**Crystals that contain oxygen: calculated effective electron mass and band gap**

The table lists the effective electron mass and band gap of 12 crystals that contain oxygen, calculated with PBE in CP2K. All crystal structures had previously been relaxed using PBEsol.

```
crystal	electron mass (mₑ)	band gap (eV)
ScAlO3 (C2/m)	1.3	4.181
LaYTa2O8 (C2)	1.3	3.974
ScIn3O6 (R32)	0.3	2.216
ZrHf3Pb4O12 (I4mm)	0.3	2.213
Ti2N2O (Cmc2_1)	0.9	2.137
NaLaTi2O6 (Amm2)	0.6	1.921
ZrHfTi2Pb4O12 (I4mm)	0.8	1.731
ScGa2Cu3O6 (C2/m)	0.6	1.380
NaAgH2O2 (P2_12_12)	1.7	1.375
Ca2TiPtO6 (C2/m)	0.8	1.185
LiCd5O3F5 (R3m)	0.3	0.907
LaScZnO4 (I4mm)	0.6	0.445
```

The largest band gap in the table belongs to ScAlO3, at 4.181 eV, and the smallest to LaScZnO4, at 0.445 eV. In this set, the band gap does not follow the effective electron mass in any clear way.